# Crystals of space group Cc and their formation energy, mean nearest-neighbour distance and Young's modulus

Table entries give the formation energy, mean nearest-neighbour distance and Young's modulus for 15 crystals of space group Cc. These values come from SevenNet-0 calculations carried out in SevenNet. Unlike the other columns, the mean atomic mass comes from the formula alone.

```
crystal    formation energy (eV/atom)  mean atomic mass (u)  mean nearest-neighbour distance (Å)  Young's modulus (GPa)
InCuSeS                         -0.47                    72                               2.3996                     45
BaSrIn2O5                       -2.12                    59                               2.2180                    107
SrCaInPd2                       -0.69                    91                               2.9074                     38
Hf2SiN4                         -1.40                    63                               1.8775                    204
Ge2SnN4                          0.09                    46                               1.8875                    158
GaIn2P3                         -0.27                    65                               2.4490                     74
Li2GeS3                         -0.90                    30                               2.2820                     32
AlCuSeS                         -0.73                    50                               2.3249                     68
TiSiN2O                         -1.77                    24                               1.7183                    108
GaCdCuS3                        -0.58                    57                               2.3381                     58
Hf3Ge3N8                        -0.79                    62                               1.8996                    116
Na4GeO3                         -1.48                    27                               2.0973                     47
AlGaInN3                        -0.62                    42                               1.9599                    213
SiGeSnO6                        -2.00                    35                               1.7333                    119
AlInO3                          -2.23                    38                               1.8385                     98
```

Where the mean nearest-neighbour distance is larger, the Young's modulus is mostly lower. AlGaInN3 and TiSiN2O run against this tendency. AlGaInN3 has the larger mean nearest-neighbour distance (1.9599 Å against 1.7183 Å), yet its Young's modulus is higher (213 GPa against 108 GPa). The Young's modulus ranges from 32 GPa for Li2GeS3 to 213 GPa for AlGaInN3. The mean nearest-neighbour distance hardly separates Hf2SiN4 (1.8775 Å) from Hf3Ge3N8 (1.8996 Å). The Young's modulus does, with 204 GPa against 116 GPa.

The calculations leave open whether all of these crystals can be made. Some exist only on paper.